# Crystals that contain indium: elastic constant C33 and minimum optical phonon frequency

Below are r2SCAN results for 9 crystals that contain indium. The calculations were run in the unnamed plane-wave code and give the elastic constant C33 and minimum optical phonon frequency of each crystal.

\begin{tabular}{lrrr}
\hline
crystal & structure & C33 (GPa) & min. optical phonon at Γ (cm⁻¹) \\
\hline
YAlInN3 & P3m1 & 406.16 & 108 \\
InAuPdSn & P3m1 & 155.74 & 78 \\
NaIn2 & P6\_3/mmc & 38.80 & 41 \\
InAuSb2 & P-4m2 & 58.94 & 38 \\
ScInTe2 & R-3m & 55.63 & 49 \\
GaIn3N4 & P3m1 & 274.00 & 66 \\
GaInS2 & P4/mmm & 140.03 & 42 \\
ScAlIn2N4 & P-42m & 190.93 & 122 \\
Al5InP6 & P31m & 178.64 & 91 \\
\hline
\end{tabular}

The elastic constant C33 of YAlInN3 is the highest in this set, at 406.16 GPa. At the other end, NaIn2 has an elastic constant C33 of 38.80 GPa. The elastic constant C33 generally increases with the minimum optical phonon frequency. This holds for most, though not necessarily all, of the crystals.

The trend does not hold for Al5InP6 and GaIn3N4. Al5InP6 has a higher minimum optical phonon frequency than GaIn3N4 (91 cm⁻¹ and 66 cm⁻¹). Its elastic constant C33 of 178.64 GPa is still lower than the 274.00 GPa of GaIn3N4. Splitting the table helps here. The 3 crystals that contain nitrogen average 290.36 GPa in elastic constant C33, and the rest average 104.63 GPa.